# The shear modulus and Debye temperature of crystals of space group Cm that contain nitrogen

The table below lists the shear modulus and Debye temperature of 16 crystals of space group Cm that contain nitrogen, all calculated at the SevenNet-l3i5 level with SevenNet.

| crystal | shear modulus (GPa) | elastic Debye temperature (K) |
|---|---|---|
| AlGa5SbN5 | 26 | 298.12 |
| La4B2NO4 | 46 | 355.54 |
| Y4AlGaN6 | 38 | 377.04 |
| AlGa5P3N3 | 37 | 382.77 |
| AlGaIn6N8 | 60 | 417.17 |
| ZrHf6TiN8 | 130 | 486.09 |
| Ga6PN5 | 67 | 490.90 |
| Sc4AlGaN6 | 58 | 548.49 |
| Sc4AlGa3In2N10 | 81 | 553.44 |
| AlGa4InN6 | 86 | 558.56 |
| TaNb2CN2 | 158 | 586.90 |
| Ta3Nb4VN8 | 163 | 596.00 |
| Al5GaPN5 | 76 | 675.15 |
| Sc2AlGaN4 | 106 | 711.72 |
| Al6PN5 | 79 | 740.19 |
| B6PN5 | 197 | 1326.11 |

The Debye temperature and the shear modulus broadly rise together: where the one is higher, the other is usually higher as well. Compare Al5GaPN5 with ZrHf6TiN8: the Debye temperature is higher for Al5GaPN5 (675.15 K, against 486.09 K), whereas the shear modulus is lower (76 GPa, against 130 GPa). At 1326.11 K, the Debye temperature of B6PN5 is the highest in the table, whereas that of AlGa5SbN5, at 298.12 K, is the lowest.